Calculated with LDA in VASP, the minimum optical phonon frequency and density of states near the Fermi level of 8 crystals of two elements are summarized in the following table.

| crystal | min. optical phonon at Γ (cm⁻¹) | DOS within 0.2 eV of the Fermi level (states/eV per atom) |
|---|---|---|
| MnNi2 (CdI2 type) | 127.35 | 1.641 |
| NiIr3 (P4/mmm) | 109.60 | 1.089 |
| BaLi5 (P6/mmm) | 70.78 | 0.841 |
| V3Ag (Cu3Au type) | 117.39 | 1.599 |
| Ta3Mo (P4/mmm) | 129.04 | 1.097 |
| RbC8 (P6/mmm) | 62.70 | 0.235 |
| Mg3Sn (P6_3/mmc) | 81.68 | 0.461 |
| V3W (Fm-3m) | 211.89 | 1.320 |

The minimum optical phonon frequency ranges from 62.70 cm⁻¹ for RbC8 to 211.89 cm⁻¹ for V3W. Across the table, minimum optical phonon frequency and density of states near the Fermi level broadly rise together. For Ta3Mo and V3Ag, the trend does not hold: the minimum optical phonon frequency is 129.04 cm⁻¹ for Ta3Mo and 117.39 cm⁻¹ for V3Ag, whereas the density of states near the Fermi level is 1.097 states/eV per atom and 1.599 states/eV per atom, respectively, so the density of states near the Fermi level of Ta3Mo is lower.